For 6 crystals of space group Amm2, the formation energy, bulk modulus, maximum zone-centre phonon frequency without LO shift and Young's modulus were calculated with PBE. The calculations were run in GPAW 26.7.0, and the results are collected in the table.

```
crystal,formation energy (eV/atom),bulk modulus (GPa),"max. phonon at Γ, no LO shift (cm⁻¹)",Young's modulus (GPa)
FeCoB2,-0.35,300.7,699,377
Ba2AlAs,-0.64,28.8,232,43
Lu2Al2InAs,-0.48,72.0,280,92
In4SbP3,-0.18,50.6,292,69
Al4SbAs3,-0.38,61.6,364,91
TiTaGe2,-0.30,144.4,302,118
```

Of all crystals in the table, Ba2AlAs has the lowest maximum zone-centre phonon frequency without LO shift (232 cm⁻¹) and FeCoB2 the highest (699 cm⁻¹). Crystals with a higher maximum zone-centre phonon frequency without LO shift tend to have a higher bulk modulus as well. An exception is found for In4SbP3 and Lu2Al2InAs: the maximum zone-centre phonon frequency without LO shift of In4SbP3 is higher (292 cm⁻¹ against 280 cm⁻¹), yet its bulk modulus is lower (50.6 GPa against 72.0 GPa).